## Films that contain gallium: surface energy and band gap

The surface energy and band gap shown here were calculated for 13 films that contain gallium with VASP at the PBE level.

| crystal | crystal structure | film | surface energy (J/m²) | band gap (eV) |
|---|---|---|---|---|
| AlGa3AsP3(010) | Cm | 3.9 Å | 0.555 | 1.9 |
| CsGaS2(001) | C2/c | 16.6 Å | 0.339 | 2.7 |
| NaGaSe2(101) | I4/mcm | 9.9 Å | 0.375 | 1.9 |
| Ga3Pd7(010) | C2/m | 6.2 Å | 1.340 | 0.0 |
| Ga2InAs2P(11-20) | P3m1 | 6.2 Å | 0.532 | 0.5 |
| ZrGa3(100) | I4/mmm | 3.9 Å | 1.389 | 0.0 |
| Al3Ga2InSb6(10-10) | P31m | 13.3 Å | 0.419 | 0.8 |
| Al2Ga3SbAs4(010) | Imm2 | 6.2 Å | 0.608 | 0.0 |
| Zr3Ga2(100) | P4/mbm | 3.7 Å | 1.984 | 0.0 |
| GaSb(110) | zinc blende | 17.6 Å | 0.459 | 0.4 |
| YGa2(11-20) | P6/mmm | 6.4 Å | 1.191 | 0.0 |
| TiGaSb(100) | Fdd2 | 5.3 Å | 0.672 | 0.0 |
| Ga3SbAs2(010) | Imm2 | 18.8 Å | 0.564 | 0.3 |

Zr3Ga2(100) has the highest surface energy in the table (1.984 J/m²), and CsGaS2(001) has the lowest surface energy (0.339 J/m²). Band gap and surface energy mostly change in opposite directions, with larger band gaps going along with lower surface energies. Compare AlGa3AsP3(010) and GaSb(110). With 1.9 eV, the band gap of AlGa3AsP3(010) is larger than the 0.4 eV of GaSb(110), yet its surface energy, 0.555 J/m², is higher than 0.459 J/m².